## The surface energy and mean nearest-neighbour distance of films with (010) faces from calculation

The table below collects the surface energy and mean nearest-neighbour distance of 10 films with (010) faces, all of which were calculated at the PET-OMAD-S level with UPET.

| crystal | crystal structure | film | surface energy (J/m²) | mean nearest-neighbour distance (Å) |
|---|---|---|---|---|
| AgAu2(010) | Immm | 4.1 Å | 1.208 | 2.83 |
| CuSn4(010) | Ccce | 18.1 Å | 0.356 | 2.73 |
| GaAlN2(010) | Cm | 4.7 Å | 2.153 | 1.84 |
| AlGa2As3(010) | Imm2 | 6.1 Å | 0.654 | 2.44 |
| HfTiN2(010) | Pmmn | 8.7 Å | 1.363 | 2.11 |
| Ta3CN2(010) | Amm2 | 13.7 Å | 3.184 | 2.06 |
| YTaO4(010) | P2/c | 5.5 Å | 0.694 | 1.94 |
| Al6SbAs3P2(010) | Cm | 12.1 Å | 0.894 | 2.41 |
| TiW(010) | Cmmm | 11.4 Å | 2.406 | 2.67 |
| TaW2Mo2(010) | Fmm2 | 4.5 Å | 2.987 | 2.59 |

No consistent connection between the mean nearest-neighbour distance and the surface energy emerges from these data. GaAlN2(010) has the smallest mean nearest-neighbour distance in the table, 1.84 Å, whereas that of AgAu2(010), 2.83 Å, is the largest.